For 7 films that contain nickel, the maximum atomic spin moment and mean nearest-neighbour distance were calculated with PBE in SIESTA. The results are given in the following table.

\begin{tabular}{lrrrr}
\hline
crystal & crystal structure & film & max. spin moment of an atom (μB) & mean nearest-neighbour distance (Å) \\
\hline
Ni2Cu3(001) & C2/m & 4.0 Å & 0.46 & 2.4394 \\
CoNi2CuPt(001) & – & 12 Å, Pt at the surface & 1.69 & 2.4545 \\
CoNi2CuIr(001) & – & 12 Å, Ir at the surface & 1.70 & 2.4541 \\
CoNi2CuRu(001) & – & 12 Å, Ru at the surface & 1.70 & 2.4544 \\
Fe3Ni5Pt2(101) & – & 10 Å, Pt at the surface & 2.78 & 2.4670 \\
FeNi(101) & – & 8 Å, Fe at the surface & 2.86 & 2.4710 \\
Mn2Fe3Ni5(110) & – & 9 Å, Mn at the surface & 4.05 & 2.4878 \\
\hline
\end{tabular}

Of the crystals in the table, Mn2Fe3Ni5(110) has the largest maximum atomic spin moment, at 4.05 μB, and Ni2Cu3(001) has the smallest, at 0.46 μB. As a rule, though not without exceptions, the crystals with the larger maximum atomic spin moment are also those with the larger mean nearest-neighbour distance. One exception is CoNi2CuIr(001), compared with CoNi2CuPt(001). Although the maximum atomic spin moment of CoNi2CuIr(001) is larger (1.70 μB against 1.69 μB), its mean nearest-neighbour distance (2.4541 Å) is smaller than that of CoNi2CuPt(001) (2.4545 Å). A mean maximum atomic spin moment of 3.23 μB is obtained for the 3 crystals that contain iron, against 1.39 μB for all others.